Crystals that contain zinc, with calculated minimum optical phonon frequency, maximum zone-centre phonon frequency without LO shift and Debye temperature

The minimum optical phonon frequency, maximum zone-centre phonon frequency without LO shift and Debye temperature listed here for 13 crystals that contain zinc are calculated values. We obtained them with MACE-MPA-0 in MACE. The column with the mean atomic mass was not calculated. It is simply worked out from the chemical formula.

| crystal | structure | mean atomic mass (u) | min. optical phonon at Γ (cm⁻¹) | max. phonon at Γ, no LO shift (cm⁻¹) | elastic Debye temperature (K) |
|---|---|---|---|---|---|
| ZnSiO3 | Imm2 | 28.29 | 100.9 | 835.7 | 681 |
| Mg2ZnCuO4 | Amm2 | 30.19 | 59.5 | 550.7 | 379 |
| Mg3Zn2CdO6 | Cm | 34.34 | 63.1 | 572.6 | 544 |
| ZnSnO3 | Pca2_1 | 46.42 | 66.8 | 646.9 | 465 |
| CaZn2AsP | P3m1 | 55.35 | 76.4 | 250.0 | 321 |
| ZnCdW2O8 | P2 | 56.12 | 77.9 | 843.9 | 332 |
| ZnCo4Ge3 | R3 | 64.88 | 114.7 | 280.8 | 436 |
| ZnAlGaSe4 | I-4 | 68.28 | 75.5 | 336.6 | 261 |
| Zn2CdHgS4 | Cm | 71.50 | 34.7 | 301.9 | 238 |
| Zn4TeSe2S | P3m1 | 72.39 | 22.1 | 286.4 | 246 |
| MgZnCdSe3 | P3m1 | 73.17 | 35.4 | 256.5 | 261 |
| Zn4Te2SeS | Pmm2 | 78.47 | 50.9 | 260.3 | 241 |
| ZnHgTeS | P-4m2 | 106.41 | 15.2 | 247.8 | 158 |

As a rule, the Debye temperature is lower where the mean atomic mass is higher. This is a tendency, not a strict law. ZnSnO3 and Mg2ZnCuO4 are an example where the tendency fails: the mean atomic mass of ZnSnO3 is higher (46.42 u against 30.19 u), and still its Debye temperature, 465 K, is higher than the 379 K found for Mg2ZnCuO4. The same happens for ZnCo4Ge3 and CaZn2AsP. Although ZnCo4Ge3 has a higher mean atomic mass (64.88 u, against 55.35 u for CaZn2AsP), its Debye temperature is higher, at 436 K compared with 321 K. The mean Debye temperature is 480 K among the 5 crystals that contain oxygen and 270 K among the others.